The table below lists the density, mean nearest-neighbour distance and transverse speed of sound of 9 crystals that contain cobalt, all calculated with MEAM in LAMMPS 22 Jul 2025.

| crystal | density (g/cm³) | mean nearest-neighbour distance (Å) | transverse speed of sound (km/s) |
|---|---|---|---|
| CoPt (WC type) | 15.5 | 2.6813 | 2.178 |
| Co4Pd (I4/mmm) | 9.6 | 2.5170 | 3.308 |
| CoNi7 (Fm-3m) | 8.9 | 2.4927 | 3.252 |
| Co2Ni5 (Immm) | 8.9 | 2.4861 | 3.179 |
| CoNi4 (I4/m) | 8.9 | 2.4919 | 3.227 |
| Co2Ni3 (Immm) | 8.9 | 2.4865 | 3.163 |
| MnCoNi6 (Pmm2) | 8.7 | 2.4828 | 3.095 |
| Fe9Co5Ni2 (P4/mmm) | 8.2 | 2.4613 | 2.862 |
| AlCo (CsCl type) | 6.1 | 2.4760 | 4.259 |

The values give no clear sign that the transverse speed of sound depends on the density here. At one end of the range stands AlCo, whose transverse speed of sound of 4.259 km/s is the highest in the table, and at the other end CoPt, with 2.178 km/s.